The table below lists the maximum zone-centre phonon frequency without LO shift and mean nearest-neighbour distance of 15 crystals that contain antimony, all calculated with PBEsol in VASP.

```
crystal                max. phonon at Γ, no LO shift (cm⁻¹)  mean nearest-neighbour distance (Å)
Sn2Sb2Te5 (Cm)                                       133.94                                 2.97
KZnSb (P-6m2)                                        211.07                                 2.96
Bi2Sb2Te3Se3 (C2/m)                                  173.44                                 2.89
NaFe2Sb2 (I4/mmm)                                    277.05                                 2.70
CuAuBiSb (P3m1)                                      195.97                                 2.69
CuPtSb2 (P-3m1)                                      217.40                                 2.67
MgSiSb2 (I-42d)                                      337.27                                 2.64
GaIn2Sb2P (Imm2)                                     286.81                                 2.63
MnSiSb2 (P3m1)                                       364.34                                 2.59
AlGa3Sb3As (R3m)                                     318.40                                 2.58
NiReSb (half-Heusler)                                212.02                                 2.52
Ga4SbAs3 (P3m1)                                      259.65                                 2.48
AlBSbAs (Pmm2)                                       556.38                                 2.29
Cs2NbSbO6 (P4/mmm)                                   602.86                                 2.22
AlBSbN (Pmm2)                                        889.56                                 1.89
```

The mean nearest-neighbour distance and the maximum zone-centre phonon frequency without LO shift mostly move in opposite directions here, with a few crystals out of step. An exception to watch for is MgSiSb2. Its mean nearest-neighbour distance of 2.64 Å is above the 2.52 Å of NiReSb, and still its maximum zone-centre phonon frequency without LO shift (337.27 cm⁻¹) is higher than that of NiReSb (212.02 cm⁻¹).